## Films that contain sulfur: electron affinity and band gap

For 15 films that contain sulfur we calculated the electron affinity and band gap with HSEsol in VASP. The values are set out in the following table. The geometries used here are those obtained from an earlier relaxation with r2SCAN.

\begin{tabular}{lrrrr}
\hline
crystal & crystal structure & film & electron affinity (eV) & band gap (eV) \\
\hline
InCdSbS(11-20) & R3m & 6.6 Å & 3.823 & 1.703 \\
Cd2HgTeS2(11-20) & P3m1 & 6.4 Å & 4.100 & 2.057 \\
Cd5TeSe2S2(100) & I-4m2 & 6.5 Å & 3.891 & 1.993 \\
Ga2GeS(110) & I-42d & 15.8 Å & 3.809 & 1.518 \\
Pb2TeS(11-20) & R-3m & 6.7 Å & 4.476 & 0.197 \\
Zn5TeSeS3(010) & Imm2 & 7.9 Å & 3.348 & 2.413 \\
MgCdS2(11-20) & R3m & 4.1 Å & 3.310 & 3.809 \\
Cu2GeS3(010) & Cc & 11.2 Å & 4.309 & 1.534 \\
YbS(001) & rock salt & 17.0 Å & 2.976 & 2.718 \\
InCuSeS(010) & Cc & 11.9 Å & 4.324 & 1.451 \\
BaAg2SnS4(010) & I222 & 7.1 Å & 3.751 & 2.687 \\
MgZn4S5(11-20) & R3m & 7.8 Å & 3.101 & 3.797 \\
Cd5Te4S(11-20) & R3m & 9.0 Å & 3.875 & 2.105 \\
Pb5Se2S3(010) & Immm & 12.2 Å & 3.187 & 1.738 \\
K2S(111) & antifluorite & 17.2 Å & 0.986 & 2.933 \\
\hline
\end{tabular}

Crystals whose band gap is larger mostly show a smaller electron affinity. Compare Cd2HgTeS2(11-20) with Ga2GeS(110): band gap 2.057 eV against 1.518 eV, electron affinity 4.100 eV against 3.809 eV. Here the larger band gap comes with a larger electron affinity, contrary to the tendency. MgCdS2(11-20) and YbS(001) are a further exception: MgCdS2(11-20) has the larger band gap (3.809 eV against 2.718 eV), yet its electron affinity, at 3.310 eV, is larger than that of YbS(001) at 2.976 eV. For band gap, the extremes are MgCdS2(11-20) at 3.809 eV and Pb2TeS(11-20) at 0.197 eV, the former being the largest and the latter the smallest in the table.